Results for crystals that contain yttrium: calculated band gap and effective electron mass

The table below lists the band gap and effective electron mass of 9 crystals that contain yttrium, calculated with r2SCAN in VASP 6.6.1.

| crystal | band gap (eV) | electron mass (mₑ) |
|---|---|---|
| YAl4N5 (I4/m) | 2.989 | 0.4 |
| Sr2YFeO6 (Fm-3m) | 0.716 | 1.0 |
| CsYHgSe3 (Cmcm) | 1.841 | 0.3 |
| YScSi2O7 (C2/m) | 5.203 | 2.0 |
| Y2O3 (Ia-3) | 4.668 | 0.5 |
| YAl5N6 (P4/mmm) | 1.050 | 0.2 |
| Y2Te2Se (P-6m2) | 0.908 | 0.9 |
| YNbSiGeO8 (I-4m2) | 3.262 | 2.6 |
| YAlGaInO6 (R3) | 3.474 | 0.4 |

No clear relation between band gap and effective electron mass is apparent in this table. The largest effective electron mass in the table belongs to YNbSiGeO8, with 2.6 mₑ. At the other end of the range lies YAl5N6, with 0.2 mₑ. Taking separately the 3 crystals that contain aluminium, one finds a mean effective electron mass of 0.3 mₑ for them and of 1.2 mₑ for the rest.